10 point defects in crystals that contain magnesium were calculated with HISS in the unnamed plane-wave code. The table gives their change in volume per atom and distance to the site's neighbours.

| crystal | crystal structure | defect | change in volume (%) | mean distance to neighbours (Å) |
|---|---|---|---|---|
| Mg2InPN4 | Pmn2_1 | Ge-doped, cell of 64 atoms | -0.598 | 1.8675 |
| MgHg3Te4 | I-42m | Cd-doped, cell of 32 atoms | 0.025 | 2.8228 |
| MgAl2O4 | Cmcm | Ni-doped, cell of 70 atoms | 0.147 | 1.9377 |
| MgCu2O3 | Pmmn | N-doped, cell of 48 atoms | 0.608 | 1.9735 |
| MgHgS2 | Cm | Cd-doped, cell of 32 atoms | 0.706 | 2.5273 |
| MgMnCr4Se8 | F-43m | Ti-doped, cell of 28 atoms | 0.862 | 2.6117 |
| BaMgAgGe2 | I-4m2 | Sn-doped, cell of 25 atoms | 1.843 | 2.8328 |
| Mg2BiAsO6 | Cmcm | S-doped, cell of 40 atoms | 3.564 | 2.4636 |
| Mg3BN3 | P4/mmm | P-doped, cell of 56 atoms | 3.820 | 2.3582 |
| MgWO4 | P2/c | P-doped, cell of 24 atoms | 12.810 | 1.7129 |

P-doped MgWO4 has the largest change in volume per atom in the table, 12.810 %, and Ge-doped Mg2InPN4 the smallest, -0.598 %. Change in volume per atom and distance to the site's neighbours look unrelated across these entries.